### Values of mean nearest-neighbour distance, density, formation energy and minimum direct gap calculated for crystals of space group P-1

Calculations with PBEsol, carried out in VASP, provided the mean nearest-neighbour distance, density, formation energy and minimum direct gap of the 10 crystals of space group P-1 given in the table.

| crystal | mean nearest-neighbour distance (Å) | density (g/cm³) | formation energy (eV/atom) | minimum direct gap (eV) |
|---|---|---|---|---|
| Ca2MgP2H4O10 | 1.485 | 2.983 | -2.375 | 5.7 |
| Cd2B2O5 | 1.558 | 5.133 | -1.902 | 2.6 |
| NaAs3H2O9 | 1.563 | 3.720 | -1.324 | 2.8 |
| Li2TiZnH8 | 1.751 | 2.287 | -0.213 | 1.2 |
| NbAsO4 | 1.832 | 4.808 | -2.126 | 2.3 |
| MnP4 | 2.198 | 4.191 | -0.474 | 0.6 |
| RuP4 | 2.210 | 4.878 | -0.522 | 1.3 |
| PdPtAs4 | 2.422 | 8.553 | -0.313 | 0.6 |
| Tl2SiSe3 | 2.544 | 6.593 | -0.426 | 1.6 |
| La3SiI5 | 2.984 | 5.031 | -1.455 | 0.4 |

Where the minimum direct gap is larger, the mean nearest-neighbour distance is mostly smaller. One deviation from the trend is found when Tl2SiSe3 is compared with MnP4: with a larger minimum direct gap (1.6 eV against 0.6 eV), Tl2SiSe3 nevertheless has a mean nearest-neighbour distance that is larger (2.544 Å against 2.198 Å). The mean nearest-neighbour distance is largest for La3SiI5 (2.984 Å) and smallest for Ca2MgP2H4O10 (1.485 Å).